Point defects in crystals that contain gallium and their calculated maximum atomic spin moment and maximum gap near the Fermi level

The following values are calculated, not measured: maximum atomic spin moment and maximum gap near the Fermi level for 17 point defects in crystals that contain gallium, obtained with PBEsol in SIESTA. Before these calculations, the structures were relaxed with a different method, PBE.

```
crystal,crystal structure,defect,max. spin moment of an atom (μB),max. gap near the Fermi level (eV)
Ga2CdO4,spinel,"Cd-on-Ga antisite, cell of 28 atoms",0.13,0.9
GaCuI4,I-4,"Sn-doped, cell of 30 atoms",0.15,1.3
AlGaO3,C2/m,25% Zn,0.22,2.6
GaAlN2,R-3m,7.14% C,0.23,1.7
Ga2In2SeS3,Pm,"Pb-doped, cell of 32 atoms",0.23,0.9
BaLaGaO4,P2_12_12_1,"Cd-doped, cell of 28 atoms",0.25,3.0
GaInCu2O4,P-3m1,"Pt-doped, cell of 32 atoms",0.35,0.4
Ga2CdTe4,I-4,"Te-on-Ga antisite (site 2 of 2), cell of 35 atoms",0.37,0.5
GaInCdO4,Imma,"In vacancy, cell of 27 atoms",0.43,0.8
ScGa3O6,R3,"Ga vacancy (site 3 of 3), cell of 39 atoms",0.47,2.6
InGaZnO4,R3m,"N-doped, cell of 28 atoms",0.48,0.8
AlGaIn2N4,P3m1,"Ga vacancy, cell of 31 atoms",0.61,0.4
Ga4GeO8,C2/m,"Ga vacancy (6-fold site), cell of 25 atoms",0.66,1.8
Y2AlGa2InN6,P1,"Y vacancy (site 1 of 2), cell of 35 atoms",0.75,1.4
Al3GaO6,Cm,"Al vacancy (site 1 of 3), cell of 29 atoms",0.76,3.1
CaGa4O7,C2/c,"Ga vacancy (site 1 of 2), cell of 23 atoms",0.78,1.8
MnGa2S4,I-4,10% Zn,4.44,0.9
```

The maximum gap near the Fermi level does not follow the maximum atomic spin moment in any recognisable pattern here. The Y vacancy in Y2AlGa2InN6 and the Al vacancy in Al3GaO6 have nearly the same maximum atomic spin moment (0.75 μB and 0.76 μB), but clearly different maximum gaps near the Fermi level (1.4 eV and 3.1 eV).